Table of energy above the bulk, minimum direct gap and electron affinity for sheets that contain selenium

For 12 sheets that contain selenium, we calculated the energy above the bulk, minimum direct gap and electron affinity with PBE+D3(BJ) in the unnamed plane-wave code, and the results are gathered in the table below.

```
crystal,form,energy above the bulk (J/m²),minimum direct gap (eV),electron affinity (eV)
Zr3HfSe8,3 layers,0.468,0.25,5.24
Re3Se4Cl,single layer,0.437,1.34,5.13
Hf2Se3S,3 layers,0.447,0.49,5.11
HfSe2,5 layers,0.486,1.37,5.09
TiPtSnSe6,3 layers,0.534,0.52,4.89
Bi2TeSe2,2 layers,0.425,0.73,4.78
PtSnSe4,single layer,0.435,1.27,4.61
ZnCd3Se4,2 layers,0.504,1.43,4.44
InSe,single layer,0.307,1.70,4.36
Sb2Se3,3 layers,0.551,0.86,4.20
GeAsSe,3 layers,0.380,1.64,3.96
MoSe2,single layer,0.559,1.56,3.72
```

The electron affinity ranges from 3.72 eV for MoSe2 up to 5.24 eV for Zr3HfSe8. Crystals with a larger minimum direct gap mostly have a smaller electron affinity, although this is a tendency rather than a strict rule. Not every pair follows this. Although Re3Se4Cl has a larger minimum direct gap than TiPtSnSe6 (1.34 eV against 0.52 eV), its electron affinity is larger (5.13 eV against 4.89 eV). The mean electron affinity is 5.15 eV among the 3 crystals that contain hafnium and 4.45 eV among the rest.